**Density of states near the Fermi level and Fermi velocity for a set of crystals of space group Pmm2**

With PBEsol in CP2K 2026.2, the density of states near the Fermi level and Fermi velocity were calculated for 8 crystals of space group Pmm2. The table collects the results. For the crystal structures, a prior relaxation with r2SCAN was used. The column for mean atomic mass comes straight from the formula of each crystal, not from the calculations.

```
crystal   mean atomic mass (u)  DOS within 0.2 eV of the Fermi level (states/eV per atom)  mean Fermi velocity (×10⁵ m/s)
TiAlCoCu                    49                                                       0.75                           3.152
CoNiSiGe                    55                                                       0.54                           3.037
NiPdSi2                     55                                                       0.29                           6.093
VWC2                        65                                                       0.75                           2.891
NiPtW2                     155                                                       0.71                           3.695
CoPtW2                     155                                                       0.57                           4.447
CuPtW2                     157                                                       0.53                           3.963
AgPtW2                     168                                                       0.51                           4.230
```

Sorting by Fermi velocity brings out a trend: the density of states near the Fermi level is mostly lower where the Fermi velocity is higher, even if not in every case. Not every pair follows this. NiPtW2 has a higher Fermi velocity than CoNiSiGe, 3.695 ×10⁵ m/s against 3.037 ×10⁵ m/s, yet its density of states near the Fermi level is higher: 0.71 states/eV per atom against 0.54 states/eV per atom. At the top end of the Fermi velocity range stands NiPdSi2 with 6.093 ×10⁵ m/s. The bottom end is VWC2 with 2.891 ×10⁵ m/s.